Calculations with UPET at the PET-OMAD-S level yielded the maximum zone-centre phonon frequency without LO shift, longitudinal speed of sound, Debye temperature and shear modulus reported below for 18 crystals that contain hafnium.

```
crystal     structure  max. phonon at Γ, no LO shift (cm⁻¹)  longitudinal speed of sound (km/s)  elastic Debye temperature (K)  shear modulus (GPa)
HfPt3Si4           Pm                                386.05                                4.43                         269.26                 46.7
HfNi2Sn       Heusler                                173.44                                4.41                         287.59                 51.6
Hf2TaNbSi4       Pmmm                                369.94                                4.86                         309.81                 52.1
Hf2Mo3N5         R-3m                                549.05                                5.62                         337.83                 54.4
HfNb2Si3         Cmmm                                385.68                                5.43                         351.98                 54.5
ZrHfGe2        P4/mmm                                251.86                                4.63                         307.39                 54.7
HfWO4            Pmmm                                792.31                                5.80                         388.93                 69.6
HfTa3Si8         Amm2                                461.83                                5.37                         386.83                 72.0
ZrHfSi4          F222                                354.37                                5.95                         459.56                 81.4
HfV3Si8          Amm2                                491.50                                6.84                         541.90                 86.6
ZrHf3Si4           Pm                                397.36                                5.33                         398.04                 86.8
HfTaN            P31m                                569.47                                5.04                         388.52                118.0
Zr2HfNbN4       P-6m2                                638.22                                6.84                         573.60                141.7
Zr2HfN3         P-3m1                                550.69                                6.78                         562.23                142.0
Zr2Hf3N5         C2/m                                554.60                                6.30                         524.93                145.7
HfTiN2          P-6m2                                680.14                                6.58                         579.31                149.1
Hf2TiN3         P-3m1                                559.46                                6.21                         539.11                149.3
Hf5CN4           I4/m                                629.67                                5.91                         505.64                165.6
```

The Debye temperature ranges from 269.26 K for HfPt3Si4 to 579.31 K for HfTiN2. The longitudinal speed of sound and the Debye temperature tend to increase together, so that crystals whose longitudinal speed of sound is higher mostly show a higher Debye temperature. This trend does not hold for every pair, however. Of Hf2Mo3N5 and ZrHf3Si4, Hf2Mo3N5 has the higher longitudinal speed of sound (5.62 km/s against 5.33 km/s), yet its Debye temperature (337.83 K) is lower than that of ZrHf3Si4 (398.04 K).